Survey of net spin moments per atom across crystals of space group Imma

The table below lists the net spin moments per atom of 8 crystals of space group Imma, calculated with HSE06 in the unnamed plane-wave code. All structures were first relaxed using PBEsol, and the present calculations were performed on these relaxed structures. It should be added that the mean atomic mass follows from the formula alone and is not an outcome of the calculations.

```
crystal    net moment per atom (μB)  mean atomic mass (u)
MgCoGeO4                        0.0                 31.41
Na2GaNiF7                       0.2                 27.94
Na2AlNiF7                       0.2                 24.06
SrRuO3                          0.4                 47.34
FeRu2Sn3                        0.6                102.35
NbCrN2                          0.6                 43.23
Fe2RuSn3                        1.0                 94.81
MnCo2Sn3                        1.1                 88.16
```

- On the whole, a larger net spin moment per atom is accompanied by a higher mean atomic mass.
- MnCo2Sn3 and FeRu2Sn3 go against this tendency. MnCo2Sn3 has the larger net spin moment per atom of the two (1.1 μB against 0.6 μB). Yet its mean atomic mass is lower: 88.16 u against 102.35 u.
- Taking separately the 3 crystals that contain tin, one finds a mean net spin moment per atom of 0.9 μB for them and of 0.3 μB for the rest.